## Point defects in crystals that contain palladium, calculated change in volume per atom, distance to the site's neighbours and density of states near the Fermi level

Given below: change in volume per atom, distance to the site's neighbours and density of states near the Fermi level of 7 point defects in crystals that contain palladium. All values were calculated with optB88-vdW, using CP2K.

| crystal | crystal structure | defect | change in volume (%) | mean distance to neighbours (Å) | DOS within 0.4 eV of the Fermi level (states/eV per atom) |
|---|---|---|---|---|---|
| Pd | fcc | As-doped, cell of 27 atoms | 0.19 | 2.786 | 1.616 |
| LaPd2Si2 | I4/mmm | 25% Al, +1.5% biaxial strain in the (001) plane | 1.12 | 2.539 | 0.585 |
| Ti3PdSi4 | Pm | 6.25% Bi | 4.17 | 2.890 | 0.551 |
| PdTeSe | P3m1 | I-doped, cell of 27 atoms | 3.09 | 2.792 | 0.485 |
| In3Pd2 | P-3m1 | 11.1% Pb | 3.23 | 2.929 | 0.306 |
| PdAs2 | Pa-3 | Au-doped, cell of 24 atoms | 1.15 | 2.625 | 0.302 |
| Pd4Pt2Si3 | Amm2 | 16.7% Sb | 5.65 | 2.697 | 0.237 |

Of all entries, Pd4Pt2Si3 with 16.7% Sb has the largest change in volume per atom and As-doped Pd the smallest: 5.65 % and 0.19 %. The change in volume per atom tends to be smaller where the density of states near the Fermi level is higher. An exception: the density of states near the Fermi level of Ti3PdSi4 with 6.25% Bi is higher than that of Au-doped PdAs2 (0.551 states/eV per atom against 0.302 states/eV per atom), but its change in volume per atom is larger (4.17 % against 1.15 %). For the 3 crystals that contain silicon, the change in volume per atom averages 3.65 %. For the remaining crystals it averages 1.92 %.